## Calculated volume per atom and formation energy of crystals that contain nitrogen

The table below lists the volume per atom and formation energy of 7 crystals that contain nitrogen, all calculated with r2SCAN in the unnamed plane-wave code.

```
crystal   structure  volume per atom (Å³)  formation energy (eV/atom)
Ti5SnN6        C2/m                  10.1                       -1.38
HfV2N3        P-3m1                   9.7                       -1.33
B6SbN5           Cm                   8.1                       -0.46
ZnGa3N4       P-43m                  11.5                       -0.33
ZnTeH4N2       P2_1                  13.3                       -0.23
Ga2In5N7        R3m                  14.4                       -0.18
CdGeN2       Pna2_1                  13.1                       -0.10
```

In this set, no crystal exceeds Ga2In5N7 in volume per atom (14.4 Å³), and none falls below B6SbN5 (8.1 Å³). On the whole, the volume per atom is larger in crystals whose formation energy is higher, although not in every case. A counterexample is provided by B6SbN5 and Ti5SnN6. With a formation energy of -0.46 eV/atom, B6SbN5 lies above Ti5SnN6 at -1.38 eV/atom, but its volume per atom, at 8.1 Å³, is smaller than the 10.1 Å³ found for Ti5SnN6.